Crystals of four elements: calculated Young's modulus and minimum optical phonon frequency

What follows is a table of 19 crystals of four elements with their Young's modulus and minimum optical phonon frequency, each value calculated with PBEsol in the unnamed code.

| crystal | Young's modulus (GPa) | min. optical phonon at Γ (cm⁻¹) |
|---|---|---|
| Li2NbSbO6 (R-3) | 244.6 | 123.09 |
| ZnCu2GeTe4 (I-42m) | 63.0 | 51.28 |
| MnCoRhGe (F-43m) | 214.3 | 204.71 |
| Y2AlGaNi8 (Cmmm) | 189.8 | 95.76 |
| ZrTiTaSi6 (P2) | 307.8 | 113.02 |
| TiAlMoC (P6_3mc) | 311.3 | 88.17 |
| Lu3YNi4Sb4 (P-43m) | 165.3 | 86.16 |
| CaGaAsO (P6_3mc) | 95.5 | 55.04 |
| Al2Cu2TeS3 (C2) | 85.8 | 69.41 |
| ZrTaVSi6 (P2) | 318.5 | 113.92 |
| CaTi2PbO6 (P4mm) | 126.8 | 57.80 |
| Mg2Zn3CdO6 (R3) | 100.8 | 77.92 |
| Y2Sc2InN5 (C2/m) | 291.4 | 95.56 |
| AlGaIn2O6 (P-6m2) | 217.6 | 87.24 |
| Ga2In2Bi3As (Pmm2) | 46.9 | 21.70 |
| AlInCu2O4 (C2/m) | 147.1 | 105.12 |
| Ti3Nb3SiGe2 (P-62m) | 229.3 | 133.66 |
| Tl2BiSbTe4 (C2/m) | 53.8 | 38.88 |
| RbLuAsI (R3m) | 41.3 | 57.45 |

The Young's modulus follows the minimum optical phonon frequency fairly well, in the sense that crystals whose minimum optical phonon frequency is higher mostly have a higher Young's modulus too. An example that does not follow the pattern is MnCoRhGe, whose minimum optical phonon frequency of 204.71 cm⁻¹ exceeds the 88.17 cm⁻¹ of TiAlMoC, while the Young's modulus of MnCoRhGe (214.3 GPa) is lower than that of TiAlMoC (311.3 GPa). The 3 crystals that contain arsenic have a mean minimum optical phonon frequency of 44.73 cm⁻¹, while the others average 96.36 cm⁻¹.